The table lists the minimum direct gaps of 10 crystals that contain oxygen, calculated with evGW0@r2SCAN in VASP. The geometries were taken from an earlier relaxation with r2SCAN. The mean atomic mass is not a result of the calculations but follows from the formula.

| crystal | minimum direct gap (eV) | mean atomic mass (u) |
|---|---|---|
| TiVO3 (R3c) | 1.04 | 29 |
| TiRuO3 (R3c) | 1.13 | 39 |
| Sc2CuAgO4 (P-6m2) | 3.54 | 41 |
| Ca3ZrHfO7 (I4mm) | 5.63 | 42 |
| LaAl2BiO6 (P-3m1) | 4.11 | 50 |
| Ba2ZrTiO6 (Fm-3m) | 4.32 | 51 |
| ZrHf2TiO8 (Immm) | 4.98 | 52 |
| Hf3GeO8 (Cmmm) | 2.86 | 61 |
| LaTaO4 (C2/c) | 6.42 | 64 |
| Ba2LaTaO6 (C2/m) | 5.51 | 69 |

The minimum direct gap is largest for LaTaO4, with 6.42 eV, and smallest for TiVO3, with 1.04 eV. Crystals with a larger minimum direct gap tend to have a higher mean atomic mass as well, though not without exceptions. An exception is seen for Ca3ZrHfO7 and Hf3GeO8: Ca3ZrHfO7 has the larger minimum direct gap of the two (5.63 eV against 2.86 eV), yet its mean atomic mass is lower (42 u against 61 u). The 3 crystals that contain lanthanum have a mean minimum direct gap of 5.35 eV, the others one of 3.36 eV.